# Table of crystals of space group Pmm2 that contain silver with density, formation energy and density of states near the Fermi level

We calculate density, formation energy and density of states near the Fermi level for 12 crystals of space group Pmm2 that contain silver with PBEsol, running VASP, and list the results below. The mean atomic mass follows from the formula of each crystal and is no output of the calculations.

| crystal | density (g/cm³) | formation energy (eV/atom) | DOS within 0.2 eV of the Fermi level (states/eV per atom) | mean atomic mass (u) |
|---|---|---|---|---|
| Cu5AgPtIr | 13.11 | 0.037 | 0.47 | 102 |
| In2Ni3Ag3Sb2 | 8.62 | 0.033 | 0.39 | 97 |
| Cu4Ag3Rh | 10.33 | 0.128 | 0.48 | 85 |
| Ag3P | 9.02 | 0.185 | 0.30 | 89 |
| NiAg3 | 10.51 | 0.183 | 0.58 | 96 |
| Ag3Sb | 9.81 | 0.067 | 0.27 | 111 |
| Ni2Cu3AgSn2 | 9.65 | -0.019 | 0.45 | 82 |
| In2AgAu4Sn | 12.97 | -0.141 | 0.32 | 156 |
| Ag3As | 9.66 | 0.092 | 0.29 | 100 |
| GaAg6Sn | 10.04 | -0.041 | 0.27 | 104 |
| Cd3Ag3Sn2 | 9.02 | 0.024 | 0.32 | 112 |
| CuAgSn2 | 8.15 | 0.129 | 0.37 | 102 |

We find no clear link between the density and the density of states near the Fermi level for these crystals.